We report here the shear modulus, elastic constant C33 and band gap of 6 crystals of space group R3m, each calculated with LDA in SIESTA.

| crystal | shear modulus (GPa) | C33 (GPa) | band gap (eV) |
|---|---|---|---|
| Zn2SbBr | 11 | 52.51 | 0.00 |
| WTe2 | 37 | 59.71 | 0.73 |
| SiPbC2 | 99 | 345.34 | 0.54 |
| Zn2BiBr | 7 | 42.30 | 0.00 |
| Sc2Te2Se | 23 | 55.47 | 0.35 |
| BiSbTeSe2 | 29 | 62.07 | 0.24 |

There is a clear tendency for the band gap to be larger in crystals whose shear modulus is higher. Exceptions do occur. SiPbC2 has a higher shear modulus than WTe2 (99 GPa against 37 GPa), yet its band gap is smaller (0.54 eV against 0.73 eV). The 3 crystals that contain tellurium have a mean band gap of 0.44 eV, compared with 0.18 eV for the rest.